MACE 0.3.16 calculations with MACE-MPA-0 provided the formation energy and mean nearest-neighbour distance of the 16 crystals that contain zinc in the table.

```
crystal,structure,formation energy (eV/atom),mean nearest-neighbour distance (Å)
HfTaZnRe,F-43m,-0.1696,2.790
ZnSiP2,P4/mmm,0.4274,2.650
Zr2ZnNi2Ge,Amm2,-0.4707,2.598
CaZn2AsP,P3m1,-0.6821,2.593
Zn2Pb2SeS3,P3m1,-0.5281,2.557
ZnCu2PbSe4,I-42m,-0.3229,2.483
ZnCd3O4,Pmmm,-1.1846,2.281
Zn4TeSe2O,P-42m,-0.7518,2.237
ScZnAlC2,P-4m2,0.2286,2.226
Zn4S3O,Cm,-0.9170,2.176
Mg2Zn3CdO6,Pm,-1.8183,2.145
Mg3ZnO4,C2/c,-2.4881,2.124
ZnSiN2,R-3m,-0.3396,2.009
Zn2SnO4,Pbam,-1.6420,1.981
Mg3Zn5O8,Cm,-1.9966,1.968
Zn2As2O7,C2/m,-1.4442,1.776
```

In general, the formation energy is higher where the mean nearest-neighbour distance is larger. Contrary to this tendency, the formation energy of ZnCd3O4 (-1.1846 eV/atom) is lower than that of ZnSiN2 (-0.3396 eV/atom), even though the mean nearest-neighbour distance of ZnCd3O4 (2.281 Å) is larger than that of ZnSiN2 (2.009 Å).

In addition, CaZn2AsP has a larger mean nearest-neighbour distance than ScZnAlC2 (2.593 Å and 2.226 Å, respectively) but a lower formation energy (-0.6821 eV/atom and 0.2286 eV/atom, respectively), which constitutes a further exception. Of the crystals listed, HfTaZnRe has the largest mean nearest-neighbour distance (2.790 Å) and Zn2As2O7 the smallest (1.776 Å).